# Table of band gap and volume per atom for crystals of space group I-42m that contain oxygen

I calculated the band gap and volume per atom of 6 crystals of space group I-42m that contain oxygen with WC, using SIESTA, and the table lists the results.

```
crystal	band gap (eV)	volume per atom (Å³)
NaLaHf2O6	3.9	13.19
Hf2TiSnO8	1.9	10.92
BeHg3O4	0.0	13.88
BeCd3O4	0.4	13.21
K3TaO8	3.1	14.76
LiScRu2O6	0.0	10.76
```

Between band gap and volume per atom there is no evident link in these data.